# Table of calculated density, band gap and effective electron mass for crystals of 5 elements

Calculations with PBE, carried out in VASP 6.6.1, provided the density, band gap and effective electron mass of the 14 crystals of 5 elements given in the table. The mean atomic mass is given for reference and is derived from the chemical formula alone. With PBE, band gaps are generally underestimated relative to measured values.

```json
[
  {"crystal": "HfSi3GeSnN8", "structure": "Pm", "density (g/cm³)": 5.215, "band gap (eV)": 1.974, "mean atomic mass (u)": 40, "electron mass (mₑ)": 0.371},
  {"crystal": "RbLaZrHfO6", "structure": "Amm2", "density (g/cm³)": 6.771, "band gap (eV)": 3.216, "mean atomic mass (u)": 59, "electron mass (mₑ)": 0.764},
  {"crystal": "La4Lu2ScAlO12", "structure": "Cm", "density (g/cm³)": 6.740, "band gap (eV)": 3.509, "mean atomic mass (u)": 58, "electron mass (mₑ)": 2.586},
  {"crystal": "HfSiGeSn3N8", "structure": "Pm", "density (g/cm³)": 5.847, "band gap (eV)": 0.953, "mean atomic mass (u)": 53, "electron mass (mₑ)": 0.223},
  {"crystal": "YAl4Ga2InO12", "structure": "R3", "density (g/cm³)": 5.138, "band gap (eV)": 2.808, "mean atomic mass (u)": 32, "electron mass (mₑ)": 0.321},
  {"crystal": "CsRbSnBr2Cl4", "structure": "I-4m2", "density (g/cm³)": 3.387, "band gap (eV)": 2.030, "mean atomic mass (u)": 71, "electron mass (mₑ)": 0.545},
  {"crystal": "BaLiBiTeO6", "structure": "F-43m", "density (g/cm³)": 7.326, "band gap (eV)": 1.570, "mean atomic mass (u)": 58, "electron mass (mₑ)": 0.308},
  {"crystal": "ScAlGaInSe6", "structure": "Cm", "density (g/cm³)": 4.982, "band gap (eV)": 0.594, "mean atomic mass (u)": 73, "electron mass (mₑ)": 0.138},
  {"crystal": "HfSi2PbN4O2", "structure": "P1", "density (g/cm³)": 5.935, "band gap (eV)": 1.484, "mean atomic mass (u)": 53, "electron mass (mₑ)": 0.815},
  {"crystal": "ZrHf2Si4SnO16", "structure": "Immm", "density (g/cm³)": 6.238, "band gap (eV)": 2.132, "mean atomic mass (u)": 39, "electron mass (mₑ)": 0.642},
  {"crystal": "CsCuH4SO5", "structure": "Cm", "density (g/cm³)": 3.180, "band gap (eV)": 2.429, "mean atomic mass (u)": 26, "electron mass (mₑ)": 1.061},
  {"crystal": "Al2GaIn3As4P2", "structure": "C2", "density (g/cm³)": 4.522, "band gap (eV)": 0.538, "mean atomic mass (u)": 69, "electron mass (mₑ)": 0.048},
  {"crystal": "Al4Ga3InAs2P6", "structure": "Cm", "density (g/cm³)": 3.593, "band gap (eV)": 1.262, "mean atomic mass (u)": 48, "electron mass (mₑ)": 0.198},
  {"crystal": "Na12I2BrClO4", "structure": "I4/mmm", "density (g/cm³)": 2.913, "band gap (eV)": 1.942, "mean atomic mass (u)": 35, "electron mass (mₑ)": 0.300}
]
```

Where the band gap is larger, the effective electron mass is mostly larger too. An exception to this trend is YAl4Ga2InO12: its band gap is larger than that of HfSi2PbN4O2 (2.808 eV vs 1.484 eV), yet its effective electron mass is smaller (0.321 mₑ vs 0.815 mₑ). Among the crystals in the table, 8 contain oxygen. Their mean effective electron mass is 0.850 mₑ, while that of the others is 0.254 mₑ. The effective electron mass is largest for La4Lu2ScAlO12 (2.586 mₑ) and smallest for Al2GaIn3As4P2 (0.048 mₑ).